For 15 crystals of space group R-3m, the basal-plane product of resistivity and mean free path and Drude plasma energy given below were calculated with r2SCAN, using the unnamed plane-wave code. Structural relaxation preceded these calculations and was performed with PBEsol. The mean atomic mass is determined by the formula and requires no calculation.

| crystal | basal-plane product of resistivity and mean free path (×10⁻¹⁶ Ω m²) | mean atomic mass (u) | Drude plasma energy (eV) |
|---|---|---|---|
| Ba2N | 24.52 | 96.22 | 2.20 |
| NaTiS2 | 11.13 | 33.74 | 3.44 |
| PtSnO2 | 10.38 | 86.45 | 4.60 |
| CoPtO2 | 14.73 | 71.50 | 4.91 |
| Hf2PC | 10.44 | 99.99 | 5.35 |
| Li3In2 | 14.91 | 50.09 | 5.58 |
| Li3Ga2 | 14.22 | 32.05 | 5.78 |
| Hf2BC | 8.71 | 94.95 | 5.84 |
| TaSiGe2 | 12.75 | 88.57 | 5.85 |
| TaSiC2 | 11.72 | 58.26 | 5.88 |
| Hf2CO | 9.17 | 96.25 | 6.18 |
| TaSiB2 | 7.98 | 57.66 | 6.86 |
| Hf2CN | 10.10 | 95.75 | 7.03 |
| Zn3In2 | 9.81 | 85.16 | 8.12 |
| Zn3Ga2 | 7.52 | 67.12 | 10.29 |

Crystals with a higher Drude plasma energy generally have a smaller basal-plane product of resistivity and mean free path. Although Li3In2 has a higher Drude plasma energy than NaTiS2 (5.58 eV and 3.44 eV), its basal-plane product of resistivity and mean free path of 14.91 ×10⁻¹⁶ Ω m² is larger than the 11.13 ×10⁻¹⁶ Ω m² of NaTiS2. In addition, Li3Ga2 has a higher Drude plasma energy than PtSnO2 (5.78 eV and 4.60 eV, respectively) but a larger basal-plane product of resistivity and mean free path (14.22 ×10⁻¹⁶ Ω m² and 10.38 ×10⁻¹⁶ Ω m², respectively), which constitutes a further exception. Zn3Ga2 has the highest Drude plasma energy in the table, 10.29 eV. The lowest value, 2.20 eV, belongs to Ba2N.